Overview of defect formation energy, outward shift of the neighbours, gap between filled and empty levels and maximum shift of a host atom in oxygen vacancies

This table collects calculated defect formation energy, outward shift of the neighbours, gap between filled and empty levels and maximum shift of a host atom for 18 oxygen vacancies. The calculations used r2SCAN and were carried out in the unnamed plane-wave code.

| crystal | crystal structure | defect | defect formation energy (eV) | mean outward shift of neighbours (Å) | gap between filled and empty levels (eV) | max. shift of a host atom (Å) |
|---|---|---|---|---|---|---|
| BaAl2B2O7 | R32 | O vacancy (2-fold site), cell of 47 atoms | 5.88 | −0.320 | 3.85 | 0.320 |
| W4S3O5 | – | O vacancy (site 4 of 4), sheet, cell of 35 atoms | 4.55 | −0.005 | 0.98 | 0.062 |
| Mg2V2O7 | C2/m | O vacancy (2-fold site), cell of 32 atoms | 3.52 | 0.427 | 1.00 | 0.433 |
| MgZnO2 | R3m | O vacancy (next to 3 Mg and 1 Zn), cell of 27 atoms | 5.78 | −0.059 | 2.35 | 0.296 |
| Ge2SnO6 | C2 | O vacancy (site 3 of 3), cell of 35 atoms | 3.40 | −0.242 | 3.10 | 0.325 |
| Sc3GaO6 | R-3 | O vacancy, cell of 39 atoms | 6.07 | −0.074 | 2.94 | 0.636 |
| K3Ta2NbO9 | P4/mmm | O vacancy (site 1 of 4), cell of 29 atoms | 6.61 | 0.065 | 0.00 | 0.097 |
| Sr3As2O8 | R-3m | O vacancy (3-fold site), cell of 51 atoms | 3.11 | −0.177 | 4.02 | 0.292 |
| Cd2SnO4 | Pbam | O vacancy (5-fold site), cell of 27 atoms | 3.89 | −0.046 | 0.29 | 0.113 |
| InHO2 | Pmn2_1 | O vacancy (site 2 of 2), cell of 31 atoms | 4.47 | 0.043 | 2.00 | 0.136 |
| Na3InP2O8 | C2/m | O vacancy (site 1 of 3), cell of 41 atoms | 4.78 | −0.188 | 3.63 | 0.240 |
| Ti3PbO8 | Cmmm | O vacancy (next to 1 Pb and 2 Ti), cell of 23 atoms | 1.70 | −0.042 | 1.97 | 0.856 |
| WO3 | P6/mmm | O vacancy (site 2 of 2), cell of 23 atoms | 1.32 | 0.107 | 0.00 | 0.107 |
| CsAgO | I4/mmm | O vacancy, cell of 35 atoms | 2.90 | −0.035 | 1.57 | 0.199 |
| BaSr2Ti3O9 | P-3m1 | O vacancy (site 2 of 2), cell of 29 atoms | 5.78 | 0.169 | 0.00 | 0.170 |
| La2O3 | C2/m | O vacancy (4-fold site), −2.4% biaxial strain in the (10-10) plane, cell of 29 atoms | 6.86 | −0.012 | 0.38 | 0.321 |
| Ba2TiPbO6 | P4mm | O vacancy (6-fold site), cell of 39 atoms | 2.36 | −0.100 | 1.49 | 0.338 |
| Si3Sn9O16 | C222 | O vacancy (site 5 of 6), cell of 27 atoms | 3.78 | 0.378 | 0.36 | 0.378 |

Knowing the defect formation energy of a crystal here says little about its maximum shift of a host atom. The O vacancy in La2O3 shows the highest defect formation energy in the table (6.86 eV). The lowest defect formation energy belongs to the O vacancy in WO3 (1.32 eV).

The energies refer to neutral defects and to exchange of atoms with the pure elements.